### Crystals that contain copper compared by densities of states near the Fermi level

The table lists the densities of states near the Fermi level of 10 crystals that contain copper, calculated with WC in GPAW. Before these calculations, the crystal structures were relaxed with r2SCAN. Unlike the other columns, the mean atomic mass comes from the formula, not from the calculations.

```
crystal     structure  mean atomic mass (u)  DOS within 0.2 eV of the Fermi level (states/eV per atom)
SrCu2As2       I4/mmm                  72.9                                                      0.386
Cu3AsSe4        I-42m                  72.7                                                      0.342
AlCuPt           Imma                  95.2                                                      0.382
Sr2CuCl2O2     I4/mmm                  48.8                                                      0.125
Ba2CuCl2O2     I4/mmm                  63.0                                                      0.132
Mg2CuCl2O2     I4/mmm                  30.7                                                      0.126
TlCu4S3        P4/mmm                  69.3                                                      0.460
Ca2CuCl2O2     I4/mmm                  35.2                                                      0.126
Ta3Cu2         I4/mmm                 134.0                                                      0.577
TiCu2            Cmcm                  58.3                                                      0.570
```

Where the density of states near the Fermi level is higher, the mean atomic mass tends to be higher as well. TiCu2 and Cu3AsSe4 go against it. Although the density of states near the Fermi level of TiCu2 (0.570 states/eV per atom) is higher than that of Cu3AsSe4 (0.342 states/eV per atom), its mean atomic mass (58.3 u) is lower than the 72.7 u of Cu3AsSe4. Those that contain chlorine, 4 in all, average 0.127 states/eV per atom in density of states near the Fermi level. The remaining crystals average 0.453 states/eV per atom. The density of states near the Fermi level ranges from 0.125 states/eV per atom for Sr2CuCl2O2 to 0.577 states/eV per atom for Ta3Cu2.